## Data for crystals of space group I-42m: elastic constant C13, Young's modulus and mean nearest-neighbour distance

In the table below, 10 crystals of space group I-42m are listed together with their elastic constant C13, Young's modulus and mean nearest-neighbour distance, which were calculated with PET-MAD-S 1.6+D3(BJ) using UPET 0.3.1.

```
crystal     C13 (GPa)  Young's modulus (GPa)  mean nearest-neighbour distance (Å)
Cu2HgSiS4        66.0                   74.6                                2.229
GaCd2AgS4        57.5                   47.0                                2.374
CdAg2SiTe4       41.6                   38.3                                2.630
Zn2GaCuS4        66.6                   86.1                                2.292
GaCd2CuS4        64.0                   59.3                                2.353
AlCd2AgTe4       38.7                   37.1                                2.689
AlAgHg2Te4       40.0                   35.1                                2.693
Li2GaInS4        34.8                   57.5                                2.332
Al2GaBN4        167.3                  372.2                                1.718
Cu2AgPSe4        54.3                   53.0                                2.335
```

In this set, the mean nearest-neighbour distance is largest for AlAgHg2Te4 and smallest for Al2GaBN4, with values of 2.693 Å and 1.718 Å. As a rule, the crystals with the larger mean nearest-neighbour distance are those with the lower Young's modulus. This does not hold for Zn2GaCuS4 and Cu2HgSiS4. The mean nearest-neighbour distance of Zn2GaCuS4 is larger (2.292 Å against 2.229 Å), but its Young's modulus is higher (86.1 GPa against 74.6 GPa).